## Minimum optical phonon frequency, maximum atomic spin moment and elastic constant C44 for a set of crystals of three elements

Below are minimum optical phonon frequency, maximum atomic spin moment and elastic constant C44 of 6 crystals of three elements, calculated with PBEsol using the unnamed code.

```
crystal   structure  min. optical phonon at Γ (cm⁻¹)  max. spin moment of an atom (μB)  C44 (GPa)
MnCo5Pd2     I4/mmm                            66.40                              3.11      147.4
Hf3VN4        Pm-3m                           134.25                              1.32      130.3
MnFe2Pt5     I4/mmm                            72.68                              3.57      125.0
AlCoCu2        P4mm                           184.35                              0.23      123.6
Fe2CoSn       F-43m                           179.55                              2.73      111.4
Fe2IrSn       F-43m                           168.44                              2.91       93.0
```

- AlCoCu2 and MnCo5Pd2 mark the two ends of the range in minimum optical phonon frequency, with 184.35 cm⁻¹ and 66.40 cm⁻¹.
- Crystals with a larger maximum atomic spin moment mostly have a lower minimum optical phonon frequency.
- MnFe2Pt5 and MnCo5Pd2 go against this: MnFe2Pt5 has the larger maximum atomic spin moment of the two (3.57 μB against 3.11 μB), yet its minimum optical phonon frequency is higher, 72.68 cm⁻¹ against 66.40 cm⁻¹.